## Computed values of lattice parameter a and elastic constant C33 for crystals of the NiAs type

This table holds calculated lattice parameter a and elastic constant C33 for 18 crystals of the NiAs type. I ran the calculations in UPET at the PET-OMAD-S level.

```json
[
  {"crystal": "VN", "a (Å)": 2.72, "C33 (GPa)": 782},
  {"crystal": "TiO", "a (Å)": 2.73, "C33 (GPa)": 550},
  {"crystal": "ZrN", "a (Å)": 3.16, "C33 (GPa)": 493},
  {"crystal": "HfN", "a (Å)": 3.12, "C33 (GPa)": 485},
  {"crystal": "VP", "a (Å)": 3.08, "C33 (GPa)": 383},
  {"crystal": "AlRu", "a (Å)": 2.85, "C33 (GPa)": 309},
  {"crystal": "TiS", "a (Å)": 3.21, "C33 (GPa)": 289},
  {"crystal": "PtSn", "a (Å)": 4.12, "C33 (GPa)": 276},
  {"crystal": "CdO", "a (Å)": 3.26, "C33 (GPa)": 275},
  {"crystal": "RhSn", "a (Å)": 3.90, "C33 (GPa)": 240},
  {"crystal": "CoSb", "a (Å)": 3.83, "C33 (GPa)": 229},
  {"crystal": "NiS", "a (Å)": 3.40, "C33 (GPa)": 197},
  {"crystal": "NiSb", "a (Å)": 3.92, "C33 (GPa)": 174},
  {"crystal": "BaO", "a (Å)": 3.76, "C33 (GPa)": 165},
  {"crystal": "PdTe", "a (Å)": 4.17, "C33 (GPa)": 161},
  {"crystal": "AlAs", "a (Å)": 3.75, "C33 (GPa)": 153},
  {"crystal": "NiTe", "a (Å)": 3.99, "C33 (GPa)": 146},
  {"crystal": "CdTe", "a (Å)": 4.27, "C33 (GPa)": 74}
]
```

I find that a larger lattice parameter a usually goes with a lower elastic constant C33 here. The tendency does not hold for PtSn and AlAs. The lattice parameter a of PtSn is larger (4.12 Å against 3.75 Å), but its elastic constant C33 (276 GPa) is higher than that of AlAs (153 GPa). A mean lattice parameter a of 4.14 Å is found for the 3 crystals that contain tellurium, against 3.39 Å for the remaining ones. The lattice parameter a of CdTe, 4.27 Å, is the largest in the table, and that of VN, 2.72 Å, is the smallest.